## Results for crystals that contain aluminium: formation energy, density and mean nearest-neighbour distance

Using UPET 0.3.1 at the PET-OMat-S level, we calculated the formation energy, density and mean nearest-neighbour distance of 10 crystals that contain aluminium. The values are listed below. No calculation was needed for the mean atomic mass, which is obtained from the formula.

```
crystal   structure  mean atomic mass (u)  formation energy (eV/atom)  density (g/cm³)  mean nearest-neighbour distance (Å)
Al8BC5         R-3m                    20                     -0.0939             2.84                                 1.99
ScAlN2        P-6m2                    25                     -1.4490             3.47                                 2.04
Al5GaP5N         Cm                    31                     -0.5753             2.74                                 2.23
Al6CoCu2      P-3m1                    39                     -0.2348             4.07                                 2.45
GaAlSb2       P-4m2                    85                     -0.1421             4.69                                 2.69
AlB3N4        P-43m                    14                     -1.0096             3.38                                 1.65
Al3Ni4       I4/mmm                    45                     -0.4120             6.16                                 2.44
AlAu2      P6_3/mmc                   140                     -0.2794            13.75                                 2.70
TiAlMoC       P-3m1                    46                     -0.4926             5.55                                 2.28
Al2BN3       P6_3mc                    18                     -1.0963             3.23                                 1.73
```

On the whole, the mean atomic mass is higher where the density is higher. The trend does not hold everywhere. Compare AlB3N4 and Al5GaP5N, with a density of 3.38 g/cm³ and 2.74 g/cm³ respectively. Although AlB3N4 has the higher density, its mean atomic mass of 14 u is lower than the 31 u found for Al5GaP5N. The volume per atom of Al5GaP5N is 18.863 Å³, compared with 7.087 Å³ for AlB3N4. Density is the mean atomic mass over the volume per atom, so the extra room taken by the atoms of Al5GaP5N outweighs their greater mass and makes it the less dense crystal. The mean density is 3.21 g/cm³ among the 4 crystals that contain nitrogen and 6.18 g/cm³ among the remainder. The density ranges from 2.74 g/cm³ for Al5GaP5N to 13.75 g/cm³ for AlAu2.